# Crystals of space group P-3m1, computed mean nearest-neighbour distance, elastic constant C11 and longitudinal speed of sound

The table holds calculated mean nearest-neighbour distance, elastic constant C11 and longitudinal speed of sound of 15 crystals of space group P-3m1. Method: MACE-MPA-0. Program: MACE.

\begin{tabular}{lrrr}
\hline
crystal & mean nearest-neighbour distance (Å) & C11 (GPa) & longitudinal speed of sound (km/s) \\
\hline
AlGaCu2O4 & 1.899 & 233 & 6.56 \\
ReMo2O9 & 1.899 & 328 & 8.02 \\
ScGaCu2O4 & 1.919 & 185 & 6.12 \\
HfV2O6 & 2.038 & 345 & 7.02 \\
CrMoC2 & 2.105 & 627 & 9.37 \\
Au2PtSnO4 & 2.109 & 119 & 3.46 \\
BaAu2SnO4 & 2.111 & 63 & 3.16 \\
LuScO3 & 2.171 & 271 & 5.35 \\
TaW2MoN4 & 2.188 & 656 & 6.86 \\
Ba3Nb2PbO9 & 2.205 & 168 & 4.95 \\
Zr3HfRu2N6 & 2.227 & 362 & 6.45 \\
TaNb2C3 & 2.236 & 592 & 7.84 \\
Zr2Hf2CN3 & 2.302 & 475 & 6.58 \\
MgZn2P2 & 2.508 & 136 & 5.38 \\
Mg2Cd4Se3S3 & 2.752 & 102 & 4.31 \\
\hline
\end{tabular}

Crystals with a higher longitudinal speed of sound mostly have a higher elastic constant C11 as well. ReMo2O9 does not follow this. Its longitudinal speed of sound is higher than that of TaW2MoN4, 8.02 km/s against 6.86 km/s. Yet its elastic constant C11 is lower: 328 GPa against 656 GPa.

ScGaCu2O4 and LuScO3 likewise do not follow the tendency. For ScGaCu2O4, the longitudinal speed of sound is 6.12 km/s. For LuScO3, it is 5.35 km/s. The elastic constant C11 is 185 GPa for ScGaCu2O4 and 271 GPa for LuScO3. So ScGaCu2O4 has the higher longitudinal speed of sound, but its elastic constant C11 is lower. The elastic constant C11 is highest for TaW2MoN4 (656 GPa) and lowest for BaAu2SnO4 (63 GPa). The mean elastic constant C11 is 565 GPa for the 3 crystals that contain carbon. It is 247 GPa for the rest.

Some of these crystals exist only on paper. Calculations of this kind cannot tell which ones can be made.